# Calculated density and mean nearest-neighbour distance of crystals of space group P-3m1

We calculated the density and mean nearest-neighbour distance of 12 crystals of space group P-3m1. The method was PBEsol, and the program was VASP 6.6.1. The results are in the table. No calculation was needed for the mean atomic mass. The formula fixed it.

| crystal | density (g/cm³) | mean nearest-neighbour distance (Å) | mean atomic mass (u) |
|---|---|---|---|
| HgPb2Te3 | 8.841 | 3.127 | 166.3 |
| TiTa2C3 | 11.596 | 2.193 | 74.3 |
| YScIn2O6 | 5.675 | 2.126 | 45.9 |
| Zr2AlRu3 | 9.051 | 2.662 | 85.4 |
| YScAl2O6 | 4.286 | 1.921 | 28.4 |
| GaIn2P3 | 5.707 | 2.641 | 65.4 |
| Hf2AlRu3 | 12.378 | 2.649 | 114.5 |
| TaNb2Ru9 | 12.365 | 2.722 | 106.4 |
| EuAl2Si2 | 4.232 | 2.603 | 52.4 |
| HfNbP2 | 8.290 | 2.517 | 83.3 |
| Ti2AlRu3 | 8.557 | 2.575 | 71.0 |
| Cu2AuSn3 | 9.582 | 2.628 | 113.4 |

We saw a tendency in the table. Where the mean atomic mass was higher, the density was mostly higher too. The tendency failed for HgPb2Te3 and TiTa2C3. HgPb2Te3 had a higher mean atomic mass (166.3 u against 74.3 u). But its density of 8.841 g/cm³ was lower than the 11.596 g/cm³ of TiTa2C3. The atoms of HgPb2Te3 were heavier, yet HgPb2Te3 was the less dense crystal. Its atoms took up more room: 31.235 Å³ per atom against 10.639 Å³ for TiTa2C3. Density is mean atomic mass over volume per atom. The extra room more than made up for the mass. In Ti2AlRu3 8.557 g/cm³, Zr2AlRu3 9.051 g/cm³, Hf2AlRu3 12.378 g/cm³, one element moved down its group. The density rose without a break. The mean density was 10.588 g/cm³ for the 4 crystals that contain ruthenium. It was 7.276 g/cm³ for all other crystals. The highest density belonged to Hf2AlRu3. It came to 12.378 g/cm³. The lowest belonged to EuAl2Si2, at 4.232 g/cm³.